Surface energy and band gap of films that contain antimony

The table below lists 16 films that contain antimony with their surface energy and band gap. All values were calculated with PBEsol in VASP.

```
crystal,crystal structure,film,surface energy (J/m²),band gap (eV)
NbFeSb(110),half-Heusler,8.3 Å,2.20,0.00
TaSb2(001),C2/m,7.1 Å,1.82,0.00
TaNbSb2(010),Imm2,5.6 Å,1.80,0.00
GaNi2Sb(100),Pmn2_1,7.3 Å,1.36,0.00
Al3Ga2Sb5(100),C2,4.9 Å,0.86,0.00
MgZrSb2(11-20),R-3m,8.1 Å,0.85,0.00
CrSb2(101),I4/mcm,8.5 Å,0.82,0.00
AlGa2SbAs2(100),Imm2,6.2 Å,0.70,0.00
NaMnSb(100),P4/nmm,10.8 Å,0.64,0.00
Ba2SrPt3Sb3(10-10),R32,4.5 Å,0.63,0.00
AlGa4Sb5(100),Imm2,6.5 Å,0.61,0.00
Al2SbAs(11-20),P3m1,10.4 Å,0.56,1.01
Tl2BiSbSe4(010),C2/m,10.5 Å,0.46,0.00
Al2In3Sb4As(11-20),R3m,8.9 Å,0.44,0.78
In5SbAs4(100),I-4m2,4.4 Å,0.44,1.10
InSb(10-10),wurtzite,4.0 Å,0.36,1.12
```

Crystals with a larger band gap mostly have a lower surface energy. This does not hold for Al2SbAs(11-20) and Tl2BiSbSe4(010). The band gap of Al2SbAs(11-20) is larger (1.01 eV against 0.00 eV), but its surface energy of 0.56 J/m² is higher than the 0.46 J/m² of Tl2BiSbSe4(010). Among the entries, 3 crystals contain indium. Their surface energy averages 0.41 J/m², and that of the other crystals 1.02 J/m². Looking at the surface energy column, the values range from 0.36 J/m² for InSb(10-10) up to 2.20 J/m² for NbFeSb(110).